**Table of surface energy and minimum direct gap for films with (001) faces**

VASP was used to calculate the surface energy and minimum direct gap of 9 films with (001) faces with PBEsol, and the results were entered in the table.

```
crystal       crystal structure    film  surface energy (J/m²)  minimum direct gap (eV)
HfTiO4(001)                P2_1   5.1 Å                   2.49                      2.9
ScAlO3(001)                Pnma   7.4 Å                   1.79                      3.7
Sc2SnO5(001)               Cmcm  10.4 Å                   1.41                      3.5
SrHfO3(001)                Pnma   8.6 Å                   1.40                      3.6
MgGeO3(001)                C2/c   7.6 Å                   1.37                      1.9
Sb2O3(001)                 Pccn   8.1 Å                   0.78                      2.1
AgO(001)                 I4_1/a  11.5 Å                   0.77                      0.3
Cd2As3I(001)               C2/c   7.8 Å                   0.52                      0.5
Pb3SeS2(001)               Immm  12.7 Å                   0.42                      0.9
```

Crystals with a larger minimum direct gap tended to have a higher surface energy as well. An exception was SrHfO3(001): its minimum direct gap of 3.6 eV was larger than the 2.9 eV of HfTiO4(001), yet its surface energy, 1.40 J/m², was lower than that of HfTiO4(001), 2.49 J/m².